The outward shift of the neighbours, maximum shift of a host atom and defect formation energy shown below for 11 point defects in crystals that contain selenium were calculated with PET-MAD-S 1.6+D3(BJ), with every run done in UPET 0.3.1.

\begin{tabular}{lrrrrr}
\hline
crystal & crystal structure & defect & mean outward shift of neighbours (Å) & max. shift of a host atom (Å) & defect formation energy (eV) \\
\hline
GeSn2Se6 & C2/m & Sn vacancy, cell of 26 atoms & -0.41 & 2.2 & 2.2 \\
NaCuSe & P4/nmm & Se vacancy, cell of 23 atoms & -0.38 & 1.1 & 3.3 \\
AlInCu2Se4 & I-4 & In vacancy, cell of 31 atoms & -0.20 & 0.2 & 2.6 \\
Bi4Se3 & R-3m & Bi vacancy (next to 3 Bi and 3 Se), +0.8\% biaxial strain in the (0001) plane, cell of 27 atoms & -0.16 & 0.3 & 1.5 \\
Ga2In2Se3S & P3m1 & Ga-on-In antisite (next to 1 Ga and 3 S), cell of 32 atoms & -0.15 & 0.2 & -0.1 \\
BiSb3Te4Se2 & Pm & Te vacancy (next to 1 Bi and 5 Sb), cell of 29 atoms & -0.06 & 0.2 & 1.6 \\
Mo2Se3S & P3m1 & Mo vacancy (next to 6 Se), cell of 23 atoms & -0.05 & 0.1 & 5.1 \\
ScCu3Se3 & R-3 & Sc vacancy, cell of 27 atoms & -0.02 & 0.1 & 4.4 \\
GeSnSe3S & P3m1 & Se-on-Sn antisite, cell of 24 atoms & -0.01 & 0.0 & 1.7 \\
GaCuSe2 & I-42d & Ga-on-Cu antisite, cell of 32 atoms & 0.06 & 0.1 & 1.0 \\
W2Se3S & P3m1 & S-on-W antisite (next to 6 Se), cell of 24 atoms & 0.09 & 0.2 & 4.5 \\
\hline
\end{tabular}

Knowing the defect formation energy of a crystal in this set tells us little about its outward shift of the neighbours. The Mo vacancy in Mo2Se3S has the highest defect formation energy in the set, at 5.1 eV, while the lowest defect formation energy belongs to the Ga-on-In antisite in Ga2In2Se3S, at -0.1 eV. Each defect is neutral, and its energy is for atoms exchanged with the pure elements.